**Calculated density of states near the Fermi level and work function of films with (11-20) faces**

This table collects our vdW-DF results for the density of states near the Fermi level and work function of 7 films with (11-20) faces. We run all calculations in SIESTA. These calculations start from structures that we relax beforehand with PBE.

| crystal | crystal structure | film | DOS within 0.2 eV of the Fermi level (states/eV per atom) | work function (eV) |
|---|---|---|---|---|
| ZrAl(11-20) | WC type | 6.1 Å | 0.7 | 2.812 |
| ZrHfCN(11-20) | R3m | 4.9 Å | 0.4 | 3.050 |
| Ti2CN(11-20) | R-3m | 4.5 Å | 0.4 | 3.590 |
| NbN(11-20) | WC type | 7.4 Å | 0.6 | 3.733 |
| Al2CuAg(11-20) | R3m | 5.8 Å | 0.4 | 4.108 |
| Co2NiSiGe(11-20) | P-6m2 | 3.8 Å | 1.0 | 4.423 |
| MoSiC2(11-20) | P3m1 | 7.8 Å | 0.5 | 4.592 |

We split the table into the 3 crystals that contain carbon and the others. The mean density of states near the Fermi level is 0.4 states/eV per atom for the first group and 0.7 states/eV per atom for the second. No clear tendency connects work function and density of states near the Fermi level in the table.